Below are 8 crystals of three elements with their minimum direct gaps, calculated with PBE+rVV10L using VASP. The geometries used here had been relaxed with PBEsol first. The mean atomic mass is not a calculated result. It follows from the formula.

| crystal | mean atomic mass (u) | minimum direct gap (eV) |
|---|---|---|
| Rb2K3Cl5 (C2/m) | 46.5 | 5.211 |
| ZrTi3O8 (P-4m2) | 30.2 | 2.248 |
| LiNbO3 (R-3c) | 29.6 | 2.681 |
| Y3Si6N11 (P4bm) | 29.5 | 3.076 |
| Cd2As2O7 (C2/m) | 44.2 | 2.200 |
| Cd2HgS3 (Imm2) | 86.9 | 0.516 |
| RbAg2I3 (Cmcm) | 113.7 | 2.128 |
| CsCu2I3 (Cmcm) | 106.8 | 2.159 |

The minimum direct gap is largest for Rb2K3Cl5 (5.211 eV) and smallest for Cd2HgS3 (0.516 eV). Ordering the crystals by rising minimum direct gap puts them roughly in order of falling mean atomic mass. Compare Rb2K3Cl5 and ZrTi3O8. The minimum direct gap is 5.211 eV for Rb2K3Cl5 and 2.248 eV for ZrTi3O8, so Rb2K3Cl5 has the larger minimum direct gap. Still, its mean atomic mass of 46.5 u is higher than the 30.2 u of ZrTi3O8. The minimum direct gap of Cd2As2O7 (2.200 eV) is close to that of CsCu2I3 (2.159 eV). Their mean atomic mass, however, differs clearly, at 44.2 u against 106.8 u.